The table lists the work function and mean nearest-neighbour distance of 16 films with (0001) faces that contain titanium, calculated with PBEsol in Quantum ESPRESSO.

```
crystal,crystal structure,film,work function (eV),mean nearest-neighbour distance (Å)
Zr3Ti2(0001),–,"13 Å, Ti at the surface",3.987,2.9411
TiNb(0001),–,"9 Å, Nb at the surface",4.938,2.8774
TiTa(0001),–,"9 Å, Ta at the surface",5.046,2.8589
Ti3Pb(0001),P6_3/mmc,7.1 Å,4.234,2.8484
Ti3Ta2(0001),–,"12 Å, Ta at the surface",5.004,2.8482
Ti9InSn2(0001),–,"7 Å, Sn at the surface",4.300,2.8418
Hf2Ti9In(0001),–,"7 Å, Hf at the surface",4.336,2.8346
Ti9Ga2In(0001),–,"7 Å, Ga at the surface",4.314,2.8299
Ti3Al2(0001),–,"12 Å, Al at the surface",4.555,2.8222
Ti3Ag(0001),P6_3/mmc,4.8 Å,4.279,2.7453
Ti(0001),hcp,11.5 Å,4.566,2.7449
Ti3Cu2(0001),–,"12 Å, Cu at the surface",3.746,2.6283
TiNi3(0001),P6_3/mmc,10.3 Å,5.161,2.4502
Ti3S4(0001),P6_3/m,8.4 Å,4.512,2.3493
TiCoO3(0001),R-3,9.2 Å,4.780,1.8789
Ti2O3(0001),R-3c,4.6 Å,3.351,1.8662
```

Values of the work function lie between 3.351 eV, for Ti2O3(0001), and 5.161 eV, for TiNi3(0001). The mean nearest-neighbour distance and the work function show no clear relation in this set.